The mean nearest-neighbour distance and electron affinity of films that contain yttrium

The table below holds 19 films that contain yttrium. Its columns give the mean nearest-neighbour distance and electron affinity. The values come from calculations with r2SCAN in VASP 6.6.1.

| crystal | crystal structure | film | mean nearest-neighbour distance (Å) | electron affinity (eV) |
|---|---|---|---|---|
| YVO4(001) | I4_1/a | 8.3 Å | 1.82 | 4.5 |
| YWN3(001) | C2/c | 8.7 Å | 1.93 | 3.8 |
| YNbO4(010) | Imm2 | 9.9 Å | 1.94 | 3.1 |
| YCrO3(001) | Pnma | 10.4 Å | 2.01 | 3.2 |
| YAuO2(10-10) | P6_3/mmc | 6.1 Å | 2.05 | 2.5 |
| Y2HfO5(001) | Cmcm | 5.4 Å | 2.07 | 1.1 |
| LuYO3(11-20) | P3m1 | 3.6 Å | 2.09 | 1.7 |
| YSc4N5(100) | C2/m | 9.3 Å | 2.10 | 3.0 |
| Ba2YNbO6(110) | Fm-3m | 11.9 Å | 2.16 | 2.5 |
| YScN2(010) | C2/m | 9.9 Å | 2.16 | 2.2 |
| YOF(100) | P4/nmm | 7.6 Å | 2.19 | 1.0 |
| YSc2InN4(100) | I4/mmm | 9.3 Å | 2.24 | 2.4 |
| YScInN3(010) | Imm2 | 7.1 Å | 2.29 | 2.3 |
| YClO(100) | P4/nmm | 7.7 Å | 2.41 | 1.8 |
| NaYS2(11-20) | R-3m | 4.0 Å | 2.61 | 2.2 |
| YPtBi(110) | half-Heusler | 4.8 Å | 2.71 | 3.4 |
| YTlS2(11-20) | R-3m | 5.9 Å | 2.77 | 3.1 |
| YAuSn(110) | half-Heusler | 4.7 Å | 2.79 | 3.5 |
| RbYS2(11-20) | R-3m | 8.2 Å | 2.81 | 1.8 |

For these crystals, the mean nearest-neighbour distance and the electron affinity appear unrelated. Ba2YNbO6(110) and YOF(100) are a useful pair. They share nearly the same mean nearest-neighbour distance (2.16 Å and 2.19 Å). Yet their electron affinity is clearly different (2.5 eV and 1.0 eV).